**Band gap and electron affinity of sheets that contain tellurium: Calculated Values**

The band gap and electron affinity of 16 sheets that contain tellurium were computed in VASP 6.6.1 at the r2SCAN+rVV10 level and are listed here. All calculations use structures previously relaxed with PBE+D3(BJ).

| crystal | form | band gap (eV) | electron affinity (eV) |
|---|---|---|---|
| Hf2TeSe3 | 2 layers | 0.15 | 5.1 |
| Sb4Te3S3 | 2 layers | 0.42 | 4.6 |
| Sb2Te3 | 2 layers | 0.50 | 4.2 |
| CrGeTe3 | 2 layers | 0.52 | 4.6 |
| Bi2Sb2Te5Se | 2 layers | 0.52 | 4.5 |
| Sc2Te3 | 3 layers | 0.54 | 5.0 |
| MnBiSbTe4 | 2 layers | 0.55 | 4.0 |
| Bi2Te3 | 2 layers | 0.76 | 4.4 |
| Bi2TeSe2 | 3 layers | 0.89 | 4.8 |
| BiSb3Te6 | single layer | 1.00 | 4.2 |
| GaTe | turned 180°, Te over a hollow | 1.12 | 3.9 |
| MoTe2 | turned 180°, Te over a hollow | 1.14 | 3.9 |
| In2TeSe | 2 layers | 1.16 | 4.3 |
| Bi2Te2S | single layer | 1.25 | 4.4 |
| InTe | turned 180°, Te over a hollow | 1.26 | 3.9 |
| GaInTe2 | single layer | 1.78 | 3.9 |

Where the band gap is larger, the electron affinity is usually smaller. The tendency fails for Bi2TeSe2 and Sb2Te3. Although Bi2TeSe2 has the larger band gap, 0.89 eV against 0.50 eV, its electron affinity of 4.8 eV is larger than the 4.2 eV of Sb2Te3. Split by whether they contain selenium, the crystals differ in mean electron affinity: 4.7 eV for those 4, 4.2 eV for the others.